## A table of longitudinal speed of sound, mean nearest-neighbour distance and Poisson's ratio for crystals that contain zirconium

For 16 crystals that contain zirconium, the longitudinal speed of sound, mean nearest-neighbour distance and Poisson's ratio were calculated with SevenNet-l3i5. The calculations were done in SevenNet 0.13.0. The table shows the results. These results do not prove that the crystals can be made. Some of the crystals exist only on paper.

```
crystal                longitudinal speed of sound (km/s)  mean nearest-neighbour distance (Å)  Poisson's ratio
ZrTi2TaN4 (C2/m)                                      7.1                                2.135           0.3205
Zr3InN4 (Pm-3m)                                       7.1                                2.325           0.3226
Zr3Mn3Ir3Si2Ge (Imm2)                                 4.6                                2.634           0.4117
Y2ZrHfO7 (Imma)                                       6.7                                2.138           0.2756
Ba3Zr2HfO9 (P4/mmm)                                   6.4                                2.287           0.2487
ZrNbSiC (R3m)                                         6.7                                2.365           0.2919
Zr2HfSiO8 (Cmmm)                                      7.6                                1.939           0.2946
Ba2ZrSnO6 (P4/mmm)                                    6.4                                2.276           0.2453
Zr4Ti4Ag3Hg (I4mm)                                    4.3                                2.910           0.3671
ZrSiC2 (P6_3mc)                                       6.9                                1.994           0.3589
Zr5AuSn3 (P6_3/mcm)                                   4.4                                2.927           0.3207
Zr2NbCN2 (Imm2)                                       7.5                                2.258           0.2803
ZrHfSiGeO8 (I-4)                                      7.1                                1.801           0.3270
Mg4ZrSiO8 (C2/m)                                      7.9                                1.922           0.2901
Zr3Al3PdRh2 (P-62m)                                   4.9                                2.707           0.4193
ZrTi2VN4 (C2/m)                                       8.5                                2.078           0.2920
```

In most cases, a larger mean nearest-neighbour distance goes with a lower longitudinal speed of sound. Comparing Zr2NbCN2 and ZrSiC2 shows an exception. The mean nearest-neighbour distance is larger for Zr2NbCN2 (2.258 Å) than for ZrSiC2 (1.994 Å). The longitudinal speed of sound, however, is higher for Zr2NbCN2 (7.5 km/s) than for ZrSiC2 (6.9 km/s).